# Indium-doped crystals: substitution energy and distance to the site's neighbours

Values of substitution energy and distance to the site's neighbours for 14 indium-doped crystals. They were calculated in UPET with PET-OMat-S+D3(BJ).

| crystal | crystal structure | defect | substitution energy (eV) | mean distance to neighbours (Å) |
|---|---|---|---|---|
| ZrO2 | P4_2/nmc | In-doped, cell of 24 atoms | 7.842 | 2.14 |
| HfTiO4 | I-4m2 | In-doped, cell of 30 atoms | 7.566 | 2.15 |
| ZrHf3O8 | P-42m | In-doped, cell of 48 atoms | 6.714 | 2.11 |
| BaTiO3 | R3m | In-doped, cell of 35 atoms | 5.873 | 2.14 |
| WMoS4 | P-6m2 | In-doped, cell of 24 atoms | 4.776 | 2.55 |
| WS2 | R3m | In-doped, cell of 48 atoms | 4.237 | 2.56 |
| CaLu2S4 | spinel | In-doped, cell of 28 atoms | 3.544 | 2.60 |
| GeO2 | P3_121 | In-doped, cell of 27 atoms | 2.936 | 2.04 |
| ZnSnO3 | R32 | In-doped, cell of 40 atoms | 1.398 | 2.19 |
| PbTiO3 | P4mm | In-doped, cell of 30 atoms | 0.967 | 2.39 |
| PbI2 | P6_3mc | In-doped, cell of 24 atoms | 0.823 | 3.17 |
| CdTe | wurtzite | In-doped, cell of 36 atoms | 0.432 | 2.83 |
| Zn2Hg2SeS3 | P3m1 | In-doped, cell of 48 atoms | 0.420 | 2.56 |
| TiPb2S6 | P-3m1 | In-doped, cell of 36 atoms | -0.700 | 2.61 |

A larger distance to the site's neighbours mostly goes with a lower substitution energy in this table. An example that breaks the trend is In-doped HfTiO4, whose distance to the site's neighbours of 2.15 Å is larger than the 2.04 Å of In-doped GeO2, but whose substitution energy of 7.566 eV is higher than the 2.936 eV of In-doped GeO2. Mean substitution energy: 0.363 eV for the 3 crystals that contain lead, 4.158 eV for the rest.

Neutral defects only. Atoms added or removed come from or go to the pure elements.